## Crystals that contain antimony, effective hole mass and minimum direct gap from calculation

Table contents: effective hole mass and minimum direct gap of 7 crystals that contain antimony, from PBE+D3(BJ) calculations performed with VASP 6.6.1. Input structures were relaxed with PBEsol in a separate step.

\begin{tabular}{lrrr}
\hline
crystal & structure & hole mass (mₑ) & minimum direct gap (eV) \\
\hline
AlIn2Sb2P & Cm & 0.083 & 0.348 \\
AlGa4SbAs4 & I-4m2 & 0.085 & 0.421 \\
Al2GaSb2As & Imm2 & 0.129 & 0.605 \\
Al2GaSb2As & Cm & 0.136 & 0.359 \\
GaBSbAs & R3m & 0.147 & 0.798 \\
SrCdSbF & P4/nmm & 0.299 & 0.755 \\
BiSbO4 & P2\_1/c & 1.252 & 1.593 \\
\hline
\end{tabular}

In most cases the minimum direct gap is larger where the effective hole mass is larger. Al2GaSb2As (Cm) deviates from this trend: its effective hole mass (0.136 mₑ) exceeds that of AlGa4SbAs4 (0.085 mₑ), yet its minimum direct gap (0.359 eV) is smaller than that of AlGa4SbAs4 (0.421 eV). The 4 crystals that contain aluminium have a mean minimum direct gap of 0.433 eV, against 1.049 eV for the remainder. The largest minimum direct gap is found for BiSbO4, the smallest minimum direct gap for AlIn2Sb2P.